**Calculated mean nearest-neighbour distance, effective electron mass and effective hole mass for crystals that contain selenium**

We calculated the mean nearest-neighbour distance, effective electron mass and effective hole mass of 11 crystals that contain selenium with rSCAN, using GPAW, and list them in the table.

| crystal | structure | mean nearest-neighbour distance (Å) | electron mass (mₑ) | hole mass (mₑ) |
|---|---|---|---|---|
| Ga4TeSeS2 | Pm | 2.388 | 0.341 | 0.762 |
| MgSe2 | Pa-3 | 2.494 | 0.666 | 0.754 |
| TaCu3Se4 | P-43m | 2.445 | 1.052 | 0.648 |
| KNbSe3 | R3m | 2.625 | 0.445 | 0.510 |
| GeSe2 | I-42d | 2.370 | 0.709 | 0.480 |
| MgZnSe2 | P3m1 | 2.490 | 0.167 | 0.430 |
| MgZn2Se3 | P3m1 | 2.466 | 0.146 | 0.350 |
| ZnSe | zinc blende | 2.447 | 0.125 | 0.278 |
| CdSe | wurtzite | 2.651 | 0.094 | 0.261 |
| Zn3Te2Se | P3m1 | 2.543 | 0.130 | 0.240 |
| CdSe | zinc blende | 2.651 | 0.090 | 0.222 |

On the whole, the effective hole mass is larger where the effective electron mass is larger, although the rule is not strict. One exception is GeSe2, which has a larger effective electron mass than Ga4TeSeS2 (0.709 mₑ against 0.341 mₑ) but a smaller effective hole mass (0.480 mₑ against 0.762 mₑ). The mean effective hole mass is 0.325 mₑ for the 4 crystals that contain zinc and 0.520 mₑ for those that do not.